This table lists maximum atomic spin moment and gap between filled and empty levels for 10 point defects in crystals that contain nitrogen. All values were calculated with PBE in GPAW.

```
crystal	crystal structure	defect	max. spin moment of an atom (μB)	gap between filled and empty levels (eV)
AlBN2	–	N vacancy (next to 2 B), sheet, cell of 31 atoms	0.06	0.612
BN	–	25% C, sheet	0.18	0.296
Si2GeN4	I-42d	O-doped, cell of 28 atoms	0.22	0.121
NiN2O6	Pa-3	Si-doped, cell of 36 atoms	1.61	0.100
Y2CBrN3	Cmmm	8.33% O	0.06	0.099
MgSiN2	R3m	O-doped, cell of 28 atoms	0.19	0.086
Sn3N4	P6_3/m	6.25% C	0.25	0.021
Mg4Si3SnN8	C2	Mg-on-Si antisite (site 2 of 2), cell of 32 atoms	0.13	0.000
ScAlIn2N4	P-42m	25% Cd	0.08	0.000
AlCuNCl	P3m1	11.1% Zn	0.10	0.000
```

No clear trend links gap between filled and empty levels and maximum atomic spin moment in these data. Si-doped NiN2O6 and Y2CBrN3 with 8.33% O have nearly the same gap between filled and empty levels, 0.100 eV and 0.099 eV. Their maximum atomic spin moments differ clearly, at 1.61 μB and 0.06 μB.